**Point defects in crystals that contain lithium compared by defect formation energy, gap between filled and empty levels and maximum atomic spin moment**

Calculations with PBEsol in ABINIT 10.8.3 supplied the defect formation energy, gap between filled and empty levels and maximum atomic spin moment shown for the 7 point defects in crystals that contain lithium in this table.

```
crystal   crystal structure                                             defect  defect formation energy (eV)  gap between filled and empty levels (eV)  max. spin moment of an atom (μB)
KLiTa2O6                 R3  Li-on-Ta antisite (site 1 of 2), cell of 30 atoms                          12.1                                     0.000                               0.9
LiBO2                P2_1/c                        B vacancy, cell of 31 atoms                          10.9                                     0.036                               1.0
LiNbO3                  R3c                       Li vacancy, cell of 39 atoms                           5.2                                     0.000                               0.1
Li4AgF5                C2/m         Li vacancy (6-fold site), cell of 29 atoms                           4.9                                     0.000                               0.2
Li6BrCl5               P2/m         Cl vacancy (site 2 of 3), cell of 23 atoms                           4.6                                     0.285                               0.0
LiH2N                   I-4                        N vacancy, cell of 31 atoms                           3.2                                     0.493                               0.1
LiCl              rock salt                       Cl vacancy, cell of 31 atoms                           0.9                                     0.979                               0.0
```

As a rule, though with exceptions, a crystal whose defect formation energy is higher has a smaller gap between filled and empty levels. Among the crystals that break the pattern are the B vacancy in LiBO2 and the Li vacancy in Li4AgF5, where a higher defect formation energy for the B vacancy in LiBO2 (10.9 eV against 4.9 eV) goes with a larger gap between filled and empty levels (0.036 eV against 0.000 eV). Averaged over the 3 crystals that contain oxygen, the gap between filled and empty levels is 0.012 eV, against 0.439 eV for the rest. The defects are neutral, and their energies refer to atoms exchanged with the pure elements.